# Crystals that contain iron and their mean nearest-neighbour distance and density of states near the Fermi level

The table lists 13 crystals that contain iron together with their mean nearest-neighbour distance and density of states near the Fermi level, as calculated with LDA in SIESTA 5.4.2.

| crystal | mean nearest-neighbour distance (Å) | DOS within 0.2 eV of the Fermi level (states/eV per atom) |
|---|---|---|
| Fe2NiIr (P2/m) | 2.4971 | 1.4 |
| Ti2Fe (I4/mcm) | 2.4644 | 1.1 |
| Zr2Fe (I4/mcm) | 2.6515 | 1.0 |
| YFe5 (P6/mmm) | 2.4442 | 1.0 |
| FeAu (R-3m) | 2.6949 | 0.9 |
| FeNiPt (P3m1) | 2.4811 | 0.9 |
| FeCoNiPt (Pmmm) | 2.5173 | 0.8 |
| FeRu2Sn (Heusler) | 2.6511 | 0.8 |
| FeCoB2 (Pmc2_1) | 1.9472 | 0.7 |
| Zr2Mn3Fe3N2 (P-4m2) | 2.0440 | 0.7 |
| Fe7W (Im-3m) | 2.4361 | 0.7 |
| InFeO3 (R-3c) | 1.9468 | 0.6 |
| Sc3FeC4 (Immm) | 1.8551 | 0.4 |

Where the density of states near the Fermi level is higher, the mean nearest-neighbour distance is usually larger too. A case that breaks the pattern is Fe2NiIr next to FeAu. Its density of states near the Fermi level is higher, 1.4 states/eV per atom compared with 0.9 states/eV per atom, and still its mean nearest-neighbour distance is smaller, 2.4971 Å compared with 2.6949 Å. For the 3 crystals that contain nickel, the density of states near the Fermi level comes to 1.0 states/eV per atom on average, against 0.8 states/eV per atom for the remaining ones.